## Computed densities of states at the Fermi level of crystals of four elements

I ran PBE calculations in VASP for 14 crystals of four elements, and the table gives the densities of states at the Fermi level that came out of them. Before these calculations, I relaxed the crystal structures with PBEsol. I did not calculate the mean atomic mass. It comes directly from the chemical formula.

| crystal | mean atomic mass (u) | DOS at the Fermi level (states/eV per atom) |
|---|---|---|
| GaInSbAs (R3m) | 95.3 | 0.097 |
| Mg2Pb2As3P (R3m) | 89.8 | 0.099 |
| TlBAsP (R3m) | 80.3 | 0.148 |
| CoPtRuSi6 (I4mm) | 58.2 | 0.384 |
| Rb2VAsP (Immm) | 65.6 | 0.423 |
| CoIrRuSi6 (I4mm) | 57.9 | 0.437 |
| TiCoRuSi6 (I4mm) | 41.8 | 0.450 |
| Ti4In2CO (P-3m1) | 56.1 | 0.545 |
| HfTi2NiSi4 (Pm) | 55.7 | 0.573 |
| SrSc2NbO6 (R32) | 36.6 | 0.586 |
| Ta3Pt3SiGe2 (P-6) | 144.6 | 0.608 |
| Ta3Ni3SiGe2 (P-6) | 99.1 | 0.833 |
| Ta3Ir3SiGe2 (P-6) | 143.7 | 0.882 |
| Rb2NbAsP (Immm) | 73.9 | 1.809 |

Of all the crystals here, Rb2NbAsP has the highest density of states at the Fermi level (1.809 states/eV per atom), while GaInSbAs has the lowest (0.097 states/eV per atom). There is no clear tendency linking the mean atomic masses and the densities of states at the Fermi level of these crystals.